Entries: 12 crystals of space group F-43m that contain silicon. For each, minimum optical phonon frequency, volume per atom and maximum zone-centre phonon frequency without LO shift as calculated with PBEsol (VASP 6.6.1).

| crystal | min. optical phonon at Γ (cm⁻¹) | volume per atom (Å³) | max. phonon at Γ, no LO shift (cm⁻¹) |
|---|---|---|---|
| BeFeNiSi | 274.93 | 9.56 | 437.2 |
| Fe2PtSi | 184.68 | 12.31 | 275.5 |
| SiGeO4 | −125.67 | 18.90 | 1142.5 |
| NbFeCoSi | 209.17 | 12.20 | 297.1 |
| CrCoRuSi | 219.05 | 11.75 | 308.4 |
| MnCoRuSi | 228.91 | 11.72 | 309.4 |
| Mg4HfSiO8 | 149.17 | 10.47 | 840.5 |
| Si5GeN8 | 283.00 | 8.54 | 959.7 |
| HfSiO4 | 54.65 | 22.98 | 1070.9 |
| WSiO4 | 66.92 | 22.23 | 1066.0 |
| Si5CN8 | 291.25 | 7.75 | 1049.0 |
| Si7SnC8 | 161.09 | 10.98 | 829.7 |

HfSiO4 has the largest volume per atom in the table, 22.98 Å³. Si5CN8 has the smallest, 7.75 Å³. Crystals with a larger volume per atom mostly have a lower minimum optical phonon frequency. Exception: NbFeCoSi has the larger volume per atom (12.20 Å³ vs 10.47 Å³ for Mg4HfSiO8), but its minimum optical phonon frequency is higher (209.17 cm⁻¹ vs 149.17 cm⁻¹). Another exception: the volume per atom of CrCoRuSi is larger than that of Si7SnC8 (11.75 Å³ vs. 10.98 Å³), yet the minimum optical phonon frequency of CrCoRuSi is higher (219.05 cm⁻¹ vs. 161.09 cm⁻¹). Crystals that contain oxygen: 4, mean volume per atom 18.64 Å³. All others: mean 10.60 Å³. In the table below, a negative phonon frequency stands for an imaginary one. Where such a value appears, the structure is not stable as given.